Calculated values of outward shift of the neighbours and gap between filled and empty levels across point defects in crystals that contain sulfur

The table that follows reports the outward shift of the neighbours and gap between filled and empty levels of 10 point defects in crystals that contain sulfur, each calculated with r2SCAN+D3(BJ) in the unnamed plane-wave code.

```
crystal     crystal structure                                               defect  mean outward shift of neighbours (Å)  gap between filled and empty levels (eV)
Zr2TiSe4S2               P3m1  Zr vacancy (next to 3 S and 3 Se), cell of 35 atoms                                 0.210                                     0.192
In8TeSe6S                P3m1    Te-on-In antisite (site 2 of 8), cell of 48 atoms                                 0.209                                     0.000
Hf2PtS6                 P-3m1                  Hf-on-Pt antisite, cell of 36 atoms                                 0.160                                     1.065
TiSnSeS3                 P3m1     Se-on-S antisite (site 1 of 6), cell of 36 atoms                                 0.053                                     0.055
Al4Se3S                  P3m1                   Se-on-S antisite, cell of 32 atoms                                 0.047                                     1.459
ZrHf3S8                  C2/m           Hf vacancy (site 2 of 2), cell of 23 atoms                                 0.046                                     1.352
MoSeS                    Pnma                         Mo vacancy, cell of 23 atoms                                 0.038                                     0.059
Mo4Te3Se4S               P3m1                          S vacancy, cell of 47 atoms                                -0.005                                     0.000
Mo4Se5S3                   Cm           Se vacancy (site 2 of 5), cell of 23 atoms                                -0.046                                     0.335
GaIn3Se3S                P3m1    In-on-Se antisite (site 3 of 3), cell of 32 atoms                                -0.069                                     0.000
```

Within this table, the gap between filled and empty levels and the outward shift of the neighbours show no clear relation to each other. Of all the entries, the Zr vacancy in Zr2TiSe4S2 reaches the largest outward shift of the neighbours, 0.210 Å, whereas the In-on-Se antisite in GaIn3Se3S shows the smallest, -0.069 Å. The 3 crystals that contain molybdenum have a mean outward shift of the neighbours of -0.004 Å, while the others average 0.094 Å.